Calculations with Stillinger-Weber, performed in LAMMPS 22 Jul 2025, provide the volume per atom and density of the 10 crystals of four elements shown below. No calculation is involved in the mean atomic mass, which is obtained from the formula of each crystal.

```
crystal       structure  volume per atom (Å³)  mean atomic mass (u)  density (g/cm³)
Zn3CdSe2S2         Cmm2                22.564                  66.3              4.9
Zn2Cd2HgS5          R3m                22.722                  71.6              5.2
ZnCdSeS      I2_12_12_1                23.691                  72.2              5.1
ZnCd2SeS2            Cm                24.022                  72.2              5.0
ZnCd3Se2S2         P3m1                24.960                  78.1              5.2
Cd4TeSeS2           R3m                27.617                  90.0              5.4
Cd3TeSeS             Cc                28.607                  96.0              5.6
Cd3Hg2Se3S2         R3m                26.646                 103.9              6.5
Cd4HgTe4Se         Imm2                32.658                 124.0              6.3
Hg5TeSe2S2         Imm2                27.862                 135.3              8.1
```

The largest volume per atom belongs to Cd4HgTe4Se (32.658 Å³), the smallest to Zn3CdSe2S2 (22.564 Å³). As a rule, though with some exceptions, the mean atomic mass is higher for crystals whose volume per atom is larger. Against this tendency, the mean atomic mass of Cd4TeSeS2 is lower than that of Cd3Hg2Se3S2, 90.0 u as opposed to 103.9 u, even though Cd4TeSeS2 has the larger volume per atom of the two (27.617 Å³ as opposed to 26.646 Å³). The 5 crystals that contain zinc have a mean volume per atom of 23.592 Å³, compared with 28.678 Å³ for the rest. Cd4TeSeS2 and Hg5TeSe2S2 have nearly the same volume per atom (27.617 Å³ and 27.862 Å³), but their mean atomic mass differs clearly: 90.0 u against 135.3 u.